### Calculated density of states near the Fermi level and mean nearest-neighbour distance of crystals that contain nickel

Calculated values (MS2, VASP) of the density of states near the Fermi level and mean nearest-neighbour distance for 17 crystals that contain nickel follow.

```
crystal               DOS within 0.2 eV of the Fermi level (states/eV per atom)  mean nearest-neighbour distance (Å)
Al2Ni (CdI2 type)                                                         0.402                                 2.45
ZrHfNi6 (P-6m2)                                                           0.234                                 2.48
TiAl2CoNi2 (Amm2)                                                         0.589                                 2.42
NbAl3Ni2 (P4/mmm)                                                         0.394                                 2.53
NiAs (NiAs type)                                                          0.460                                 2.41
TaAl3Ni2 (P4/mmm)                                                         0.380                                 2.53
Ni3Si (Cu3Au type)                                                        0.552                                 2.44
V6FeNi (Pm-3)                                                             0.759                                 2.37
Al2Ni (antifluorite)                                                      0.421                                 2.44
ZnNi (P4/mmm)                                                             0.317                                 2.48
ThNi2H2 (P6/mmm)                                                          0.568                                 1.89
Ni2RuPb (Heusler)                                                         1.005                                 2.62
Ni3Pt (Cu3Au type)                                                        1.109                                 2.55
AlNi (CsCl type)                                                          0.410                                 2.48
CdNi2Ru (Heusler)                                                         0.856                                 2.58
Ni2SiGe (Pmm2)                                                            0.288                                 2.33
BeNi (CsCl type)                                                          0.438                                 2.23
```

Of all entries, Ni3Pt has the highest density of states near the Fermi level, at 1.109 states/eV per atom, and ZrHfNi6 the lowest, at 0.234 states/eV per atom. In this table, density of states near the Fermi level and mean nearest-neighbour distance show no clear relation.